## Calculated elastic constant C33, bulk modulus, elastic constant C13 and elastic constant C44 for crystals that contain tellurium

UPET was used to calculate the elastic constant C33, bulk modulus, elastic constant C13 and elastic constant C44 of 12 crystals that contain tellurium with PET-OMAD-S, and the results were entered in the table.

```
crystal      structure  C33 (GPa)  bulk modulus (GPa)  C13 (GPa)  C44 (GPa)
Ge2TeS            R-3m        104                  62      38.25       59.7
Zn2CdTeS2         P3m1        106                  59      38.87       19.7
BeCd3TeSe3        P3m1        104                  52      36.13       15.4
Pb8TeSeS6         R-3m         68                  51      42.15       44.5
Mg4TeSeS2          R3m         76                  47      31.93       11.0
Mg4Te2SeS          R3m         71                  41      27.05       11.2
Mg2BeHg2Te5        R3m         74                  40      28.49       10.9
TlBiTeSe           R3m         40                  35      26.43       28.6
NaSbTe2           R-3m         45                  30      19.14       18.6
KInTe2          I4/mcm         49                  18       8.43        9.0
KLiTe         P6_3/mmc         19                  17       9.48       13.3
KNaTe           P4/nmm         27                  16      12.87        9.6
```

The table showed a tendency for crystals of higher elastic constant C13 to have a higher bulk modulus. The tendency did not hold for Pb8TeSeS6 and Ge2TeS. With a higher elastic constant C13 (42.15 GPa against 38.25 GPa), Pb8TeSeS6 nevertheless had the lower bulk modulus of the two (51 GPa against 62 GPa). Of the crystals listed, Ge2TeS had the highest bulk modulus, 62 GPa, and KNaTe had the lowest bulk modulus, 16 GPa. Taken separately, the 3 crystals that contain potassium averaged 17 GPa in bulk modulus, while the others averaged 46 GPa.